This table lists the distance to the site's neighbours and change in volume per atom of 11 point defects in crystals that contain arsenic, calculated with PBEsol in GPAW.

| crystal | crystal structure | defect | mean distance to neighbours (Å) | change in volume (%) |
|---|---|---|---|---|
| TaNb3As2P2 | Cm | Mo-doped, cell of 24 atoms | 2.53 | −0.81 |
| Ga3Sb2As | I-4m2 | 20% Se | 2.62 | 1.17 |
| In5As2P3 | Cm | 11.1% Sn | 2.72 | 1.91 |
| GaInAs2 | P-4m2 | 25% Sn | 2.66 | 1.88 |
| Ga4SbAs3 | P3m1 | In-doped, cell of 32 atoms | 2.65 | 1.29 |
| CuAsS | Pnma | Ge-doped, cell of 24 atoms | 2.42 | −0.14 |
| GaIn2As3 | P3m1 | 16.7% Ge | 2.52 | 0.22 |
| Ga3AlAs4 | Pmm2 | Si-doped, cell of 32 atoms | 2.41 | 0.19 |
| BaZnAsF | P4/nmm | 12.5% Al | 2.54 | 0.59 |
| CdAs2 | I4_122 | 6.25% Ge, +1% biaxial strain in the (001) plane | 2.55 | −0.05 |
| CsIn2Ag2As3 | P-4m2 | 25% Sn, −0.75% biaxial strain in the (001) plane | 3.00 | 0.59 |

The change in volume per atom ranges from −0.81 % for Mo-doped TaNb3As2P2 up to 1.91 % for In5As2P3 with 11.1% Sn. On the whole, a larger change in volume per atom goes along with a larger distance to the site's neighbours in this table. Si-doped Ga3AlAs4 and Mo-doped TaNb3As2P2 go against the trend. With 0.19 % against −0.81 %, Si-doped Ga3AlAs4 has the larger change in volume per atom, yet its distance to the site's neighbours of 2.41 Å is smaller than the 2.53 Å of Mo-doped TaNb3As2P2. The 4 crystals that contain indium have a mean change in volume per atom of 1.15 %, the others one of 0.32 %.